Crystals that contain chromium compared by density and maximum atomic spin moment

The table below lists the density and maximum atomic spin moment of 13 crystals that contain chromium. I calculate all values with PBEsol in VASP 6.6.1.

```
crystal	density (g/cm³)	max. spin moment of an atom (μB)
ZrHf2Cr2N5 (R3m)	10.0	2.387
Cr2MoN3 (P-3m1)	7.5	2.302
Cr2CuO3 (C2/m)	6.0	3.275
Cr2WMoN4 (Pmm2)	10.1	0.940
MgCr4CoO8 (F-43m)	4.8	2.852
Ti3Cr2MoN6 (P-6)	6.1	0.359
MnCrO4 (P2_1/m)	4.7	2.796
CrFePdPt (Pmm2)	12.7	2.813
CrTlS2 (R-3m)	6.3	2.551
Ca2TiCrO6 (P4/mmm)	4.2	1.747
Zr4CrC2N3 (I4/mmm)	6.9	2.577
Nb2MnCrP2 (Pmn2_1)	7.5	1.554
CrFeNiPt (Pmm2)	12.4	2.453
```

Of all the crystals here, CrFePdPt comes out with the highest density (12.7 g/cm³), while Ca2TiCrO6 has the lowest (4.2 g/cm³). Between the maximum atomic spin moment and the density, this table shows no clear relation. The maximum atomic spin moment hardly separates MnCrO4 (2.796 μB) from CrFePdPt (2.813 μB), while the density does: 4.7 g/cm³ for MnCrO4, 12.7 g/cm³ for CrFePdPt. Averaged over the crystals that contain oxygen, 4 in all, the density is 4.9 g/cm³. For the rest it is 8.8 g/cm³.